On the minimum direct gap, electron affinity and ionisation energy of films with (001) faces that contain oxygen

This table collects calculated values of minimum direct gap, electron affinity and ionisation energy for 8 films with (001) faces that contain oxygen. The calculations used HSE06 as implemented in VASP. The structures used here come from an earlier relaxation with PBE.

```
crystal          crystal structure                    film  minimum direct gap (eV)  electron affinity (eV)  ionisation energy (eV)
SrO(001)                 rock salt                  13.0 Å                    3.417                    1.13                   4.551
ZrTiO4(001)                   P2_1                  10.3 Å                    3.930                    1.37                   5.253
MgZnCdO3(001)                    –  9 Å, Cd at the surface                    1.454                    3.83                   5.275
MgO(001)                 rock salt                  10.6 Å                    4.939                    1.43                   6.371
HfTiO4(001)                   P2/c                   7.7 Å                    3.791                    3.30                   7.095
Zr3Ti3S4O8(001)                  –   8 Å, S at the surface                    2.497                    4.96                   7.461
SiO2(001)                        –  8 Å, Si at the surface                    4.288                    3.88                   8.171
TiGe2O6(001)                    C2                  11.7 Å                    5.858                    3.67                   9.521
```

Where the electron affinity is larger, the ionisation energy is usually higher too. The tendency does not hold for MgZnCdO3(001) and HfTiO4(001). Although the electron affinity is larger for MgZnCdO3(001), at 3.83 eV compared with 3.30 eV, its ionisation energy of 5.275 eV is lower than the 7.095 eV of HfTiO4(001). The comparison of Zr3Ti3S4O8(001) and TiGe2O6(001) likewise runs against the tendency. Zr3Ti3S4O8(001) has an electron affinity of 4.96 eV, which is larger than the 3.67 eV of TiGe2O6(001). Its ionisation energy of 7.461 eV is nevertheless lower than the 9.521 eV of TiGe2O6(001). Similar electron affinities need not mean similar ionisation energies. For MgZnCdO3(001) and SiO2(001) the electron affinity is 3.83 eV and 3.88 eV, while the ionisation energy is 5.275 eV and 8.171 eV.